Using the unnamed code and PBE, we determined the defect formation energy, maximum shift of a host atom and gap between filled and empty levels of 9 point defects in crystals that contain sulfur. The table summarizes these results.

```
crystal	crystal structure	defect	defect formation energy (eV)	max. shift of a host atom (Å)	gap between filled and empty levels (eV)
SnS2	I-42d	H interstitial, cell of 31 atoms	0.864	0.50	0.00
Hg5Te2S3	R3m	S vacancy (site 2 of 3), cell of 29 atoms	0.832	2.17	0.00
ZnHgS2	Cm	Hg-on-Zn antisite (site 1 of 3), cell of 36 atoms	1.372	0.20	0.41
CdHgTeS	P-4m2	Te vacancy (next to 4 Hg), cell of 31 atoms	0.964	2.69	0.44
WS2	–	S-on-W antisite, sheet, cell of 36 atoms	7.230	0.11	0.50
MgS	P3m1	S-on-Mg antisite (site 7 of 8), cell of 64 atoms	7.863	0.13	0.96
Ga2TeS2	I4_1md	Te vacancy, cell of 39 atoms	2.008	0.40	0.99
WMoS4	–	S vacancy (next to 2 Mo and 1 W), sheet, cell of 35 atoms	2.735	0.09	1.07
Al2S3	P6_1	O interstitial, cell of 31 atoms	-1.423	1.52	2.93
```

- The extremes of the maximum shift of a host atom were 2.69 Å for the Te vacancy in CdHgTeS and 0.09 Å for the S vacancy in WMoS4.
- A higher defect formation energy was, as a rule, accompanied by a smaller maximum shift of a host atom.
- The tendency did not hold for the Te vacancy in CdHgTeS compared with the O interstitial in Al2S3: with a higher defect formation energy (0.964 eV against −1.423 eV), the Te vacancy in CdHgTeS had a larger maximum shift of a host atom, 2.69 Å against 1.52 Å.
- A further exception was found for the S-on-Mg antisite in MgS and the S vacancy in WMoS4: the S-on-Mg antisite in MgS had the higher defect formation energy (7.863 eV against 2.735 eV), yet its maximum shift of a host atom of 0.13 Å was larger than the 0.09 Å of the S vacancy in WMoS4.
- For the 3 crystals that contain tellurium, the mean maximum shift of a host atom came to 1.75 Å. For the remaining crystals it came to 0.42 Å.

Only neutral defects were considered, with energies referenced to atoms exchanged with the pure elements.